Crystals that contain aluminium: maximum atomic spin moment, formation energy, Fermi velocity and volume per atom

Calculated values of the maximum atomic spin moment, formation energy, Fermi velocity and volume per atom for 11 crystals that contain aluminium are collected in the table. The calculations used PBE in Quantum ESPRESSO 7.5.

\begin{tabular}{lrrrrr}
\hline
crystal & structure & max. spin moment of an atom (μB) & formation energy (eV/atom) & mean Fermi velocity (×10⁵ m/s) & volume per atom (Å³) \\
\hline
AlCoCu2 & R3m & 1.28 & -0.0073 & 3.1 & 12.3 \\
Mn2AlW & Heusler & 0.61 & -0.2220 & 2.3 & 12.8 \\
AlCoCuPt & P4mm & 1.17 & -0.2300 & 2.6 & 12.9 \\
NbAlCoNi & P4mm & 0.02 & -0.3871 & 3.2 & 13.0 \\
MnAl & P4/mmm & 2.38 & -0.2747 & 4.6 & 13.3 \\
Mn2ZnAl & P4/mmm & 2.65 & -0.1091 & 3.7 & 13.3 \\
Al2CoCu & R3m & 1.23 & -0.0049 & 3.1 & 13.4 \\
Al2CoAg & R3m & 1.23 & 0.0551 & 3.3 & 15.0 \\
Nb2AlCo & F-43m & 0.89 & 0.0362 & 2.1 & 15.6 \\
MnAlGa2 & Heusler & 3.63 & 0.1474 & 6.5 & 16.5 \\
TiAlP2 & P-4m2 & 0.58 & -0.4671 & 2.2 & 21.5 \\
\hline
\end{tabular}

Looking at the Fermi velocity column, the highest value belongs to MnAlGa2 (6.5 ×10⁵ m/s) and the lowest to Nb2AlCo (2.1 ×10⁵ m/s). In most cases, a crystal with a larger maximum atomic spin moment also has a higher Fermi velocity. Against this tendency, AlCoCuPt has a larger maximum atomic spin moment than NbAlCoNi (1.17 μB against 0.02 μB) and still a lower Fermi velocity (2.6 ×10⁵ m/s against 3.2 ×10⁵ m/s).